## A table of ionisation energy, electron affinity and band gap for films that contain oxygen

We look at 7 films that contain oxygen in this table. The columns hold the ionisation energy, electron affinity and band gap. Every value was calculated with GPAW using PBEsol+D3. A note on structures. These were relaxed with r2SCAN before the calculations here.

| crystal | crystal structure | film | ionisation energy (eV) | electron affinity (eV) | band gap (eV) |
|---|---|---|---|---|---|
| SnO2(001) | P4_2/mnm | 8.0 Å | 6.40 | 5.8 | 0.56 |
| GaAgO2(11-20) | R-3m | 9.0 Å | 5.26 | 4.6 | 0.69 |
| Ga2O3(100) | C2/m | 17.9 Å | 7.01 | 4.8 | 2.18 |
| SiO2(001) | rutile | 12.1 Å | 6.49 | 4.1 | 2.41 |
| SiGeO4(100) | Cmmm | 15.2 Å | 7.97 | 5.1 | 2.85 |
| Li2SiO3(110) | Cmc2_1 | 4.7 Å | 5.57 | 1.6 | 3.93 |
| MgSiO3(0001) | R-3 | 18.3 Å | 4.95 | 0.8 | 4.18 |

Which crystal has the largest band gap? It is MgSiO3(0001), at 4.18 eV. The smallest belongs to SnO2(001), at 0.56 eV. The band gap and the electron affinity tend to move in opposite directions in this table. A crystal with a larger band gap will most often have a smaller electron affinity. A few may break the pattern. The trend does not hold for every pair. Compare SiGeO4(100) with GaAgO2(11-20). The band gap of SiGeO4(100) is 2.85 eV, that of GaAgO2(11-20) is 0.69 eV. But the electron affinity of SiGeO4(100) is larger, at 5.1 eV against 4.6 eV. Look at the 4 crystals that contain silicon. On average their band gap is 3.34 eV. For all the others it is 1.14 eV.